**Calculated maximum zone-centre phonon frequencies without LO shift for crystals that contain arsenic**

This table covers 13 crystals that contain arsenic. It gives their maximum zone-centre phonon frequencies without LO shift, calculated with PBEsol. The program was GPAW 26.7.0. Mean atomic mass comes from the chemical formula alone, not from the calculations.

| crystal | mean atomic mass (u) | max. phonon at Γ, no LO shift (cm⁻¹) |
|---|---|---|
| In6SbAs5 (Cm) | 98.77 | 222.62 |
| CaAuAs (P6_3/mmc) | 103.99 | 215.80 |
| LiAsSe2 (C2/m) | 59.95 | 263.29 |
| Cs2YAsSe (P-6m2) | 101.72 | 223.68 |
| GaIn2As3 (I-4m2) | 87.35 | 244.69 |
| Ca3Ag3AsP2 (P-62m) | 64.52 | 271.51 |
| RuSbAs (Pmn2_1) | 99.25 | 287.78 |
| Hg2AsBr (P3m1) | 139.00 | 189.18 |
| In4SbAsP2 (P-4m2) | 89.74 | 305.01 |
| PtAs2O6 (P-31m) | 48.99 | 574.25 |
| TaAsP (C2/m) | 95.62 | 379.00 |
| Al3AsP2 (Imm2) | 36.30 | 431.86 |
| Ga2In2SbAs3 (Cm) | 89.45 | 255.72 |

As a rule, the mean atomic mass is lower where the maximum zone-centre phonon frequency without LO shift is higher. The rule is not strict. An exception: RuSbAs has a higher maximum zone-centre phonon frequency without LO shift than GaIn2As3 (287.78 cm⁻¹ against 244.69 cm⁻¹). Its mean atomic mass is higher all the same (99.25 u against 87.35 u).